Computed mean nearest-neighbour distance and lattice parameter c of crystals with the wurtzite structure

All 7 crystals with the wurtzite structure in the table were calculated in Quantum ESPRESSO 7.5 with vdW-DF3-opt2, and the mean nearest-neighbour distance and lattice parameter c given are the resulting values.

| crystal | mean nearest-neighbour distance (Å) | c (Å) |
|---|---|---|
| GaN | 1.9548 | 5.2152 |
| BP | 1.9610 | 5.3007 |
| ZnS | 2.3331 | 6.2528 |
| ZnTe | 2.6471 | 7.1108 |
| MgTe | 2.7978 | 7.4652 |
| CdTe | 2.8410 | 7.6148 |
| InSb | 2.8432 | 7.6360 |

The order by mean nearest-neighbour distance and the order by lattice parameter c are identical for every crystal in the table. InSb has the largest mean nearest-neighbour distance in the table, at 2.8432 Å, while GaN has the smallest mean nearest-neighbour distance, at 1.9548 Å.